## Computed maximum atomic spin moment, volume per atom and formation energy for a set of crystals of space group Cc

For each of 10 crystals of space group Cc, the maximum atomic spin moment, volume per atom and formation energy given in the table were obtained from PBE+U calculations carried out with VASP.

| crystal | max. spin moment of an atom (μB) | volume per atom (Å³) | formation energy (eV/atom) |
|---|---|---|---|
| K4CoO3 | 2.5 | 21.2 | −1.398 |
| BaCoAgF6 | 3.2 | 17.5 | −2.676 |
| Ba2CrFeO5 | 4.2 | 15.7 | −2.423 |
| Na4CoO3 | 2.6 | 15.1 | −1.492 |
| Sr2Fe2O5 | 4.2 | 14.0 | −2.418 |
| NbCo2OsO7 | 2.7 | 13.2 | −1.753 |
| YV3ZnO8 | 1.9 | 12.2 | −2.694 |
| Li2Fe4OF8 | 3.8 | 11.9 | −2.559 |
| Li2Cr3FeO8 | 4.3 | 10.2 | −2.123 |
| Li4CoO3 | 2.6 | 10.1 | −1.882 |

For the crystals listed, volume per atom and formation energy appear to be unrelated, at least in any clear way. Averaged over the 3 crystals that contain lithium, the volume per atom is 10.7 Å³. The remaining crystals average 15.6 Å³.